The table lists the effective hole mass, band gap, density and mean nearest-neighbour distance of 10 crystals that contain indium. All values were calculated with PBEsol in Quantum ESPRESSO.

\begin{tabular}{lrrrrr}
\hline
crystal & structure & hole mass (mₑ) & band gap (eV) & density (g/cm³) & mean nearest-neighbour distance (Å) \\
\hline
YAl2InN4 & Cm & 1.6 & 1.47 & 4.9 & 1.962 \\
YScIn2N4 & Cm & 0.6 & 1.22 & 6.9 & 2.280 \\
Sc3AlInN5 & P2/m & 0.5 & 0.91 & 5.3 & 2.180 \\
Al4InN5 & R3m & 0.7 & 1.33 & 4.3 & 1.907 \\
Ga3InP4 & P3m1 & 0.3 & 0.82 & 4.4 & 2.377 \\
LiInSe2 & Pna2\_1 & 0.6 & 1.65 & 4.5 & 2.540 \\
AlInAs2 & Pmn2\_1 & 0.1 & 0.56 & 4.8 & 2.494 \\
ScAlIn4N6 & P3m1 & 0.3 & 0.67 & 5.9 & 2.068 \\
ScAl2InN4 & Cm & 1.3 & 2.04 & 4.5 & 1.944 \\
Sc3AlIn3N7 & Cm & 0.7 & 1.30 & 6.3 & 2.190 \\
\hline
\end{tabular}

Crystals with a larger band gap mostly have a larger effective hole mass as well. LiInSe2 does not fit this pattern when set beside Al4InN5. Its band gap is larger, 1.65 eV against 1.33 eV. Its effective hole mass is smaller, 0.6 mₑ against 0.7 mₑ. The band gap ranges from 0.56 eV for AlInAs2 to 2.04 eV for ScAl2InN4.